## Results for films that contain nitrogen: band gap, ionisation energy and electron affinity

We start with 7 films that contain nitrogen. Their band gap, ionisation energy and electron affinity were calculated with PBEsol in GPAW 26.7.0, and the table shows the results. Keep in mind that a different method, PBE, was used to relax the crystal structures before these calculations were done.

| crystal | crystal structure | film | band gap (eV) | ionisation energy (eV) | electron affinity (eV) |
|---|---|---|---|---|---|
| Al3In2N5(11-20) | – | 8 Å, In at the surface | 0.906 | 5.013 | 4.1 |
| ScInN2(11-20) | – | 7 Å, Sc at the surface | 1.307 | 3.811 | 2.5 |
| Sc3Al2BN6(11-20) | – | 9 Å, B at the surface | 0.776 | 3.700 | 2.9 |
| ScAlN2(11-20) | – | 9 Å, Al at the surface | 0.905 | 3.833 | 2.9 |
| BN(110) | – | 9 Å, B at the surface | 2.209 | 6.698 | 4.5 |
| ScGaN2(11-20) | P3m1 | 6.8 Å | 1.956 | 4.500 | 2.5 |
| InN(10-10) | wurtzite | 15.5 Å | 0.210 | 5.271 | 5.1 |

A higher ionisation energy and a larger electron affinity tend to go together in these crystals, even if not every crystal fits the pattern. ScGaN2(11-20) and Sc3Al2BN6(11-20) are an example that does not fit. Although the ionisation energy of ScGaN2(11-20) is higher (4.500 eV, versus 3.700 eV for Sc3Al2BN6(11-20)), its electron affinity is smaller (2.5 eV, versus 2.9 eV). Of all the crystals in the table, BN(110) has the highest ionisation energy, at 6.698 eV, and Sc3Al2BN6(11-20) the lowest ionisation energy, at 3.700 eV.